All values in the table are calculated results: the density of states near the Fermi level, distance to the site's neighbours and change in volume per atom of 6 point defects in crystals that contain silver, obtained with PBEsol in VASP 6.6.1.

| crystal | crystal structure | defect | DOS within 0.4 eV of the Fermi level (states/eV per atom) | mean distance to neighbours (Å) | change in volume (%) |
|---|---|---|---|---|---|
| CuAg4AuSn4 | Pm | 25% Pb | 0.35 | 3.126 | 1.61 |
| Ag | hcp | B-doped, cell of 36 atoms | 0.29 | 2.962 | 0.00 |
| Al3CuAg | P3m1 | Pb-doped, cell of 30 atoms | 0.30 | 3.059 | 2.99 |
| Ag3Sn | Pmmn | 25% Sb | 0.25 | 2.976 | 0.60 |
| ZrAg | R-3m | Sc-doped, cell of 32 atoms | 0.93 | 3.020 | 0.19 |
| Ag5Pb2O6 | P-31m | Al-doped, cell of 26 atoms | 0.08 | 1.966 | -6.41 |

CuAg4AuSn4 with 25% Pb comes out with the largest distance to the site's neighbours in the table, 3.126 Å, while Al-doped Ag5Pb2O6 has the smallest, 1.966 Å. Crystals with a larger change in volume per atom mostly also have a larger distance to the site's neighbours. One case that goes against this is Pb-doped Al3CuAg compared with CuAg4AuSn4 with 25% Pb. With a change in volume per atom of 2.99 % against 1.61 %, Pb-doped Al3CuAg has the larger change in volume per atom, but its distance to the site's neighbours of 3.059 Å is smaller than the 3.126 Å of CuAg4AuSn4 with 25% Pb.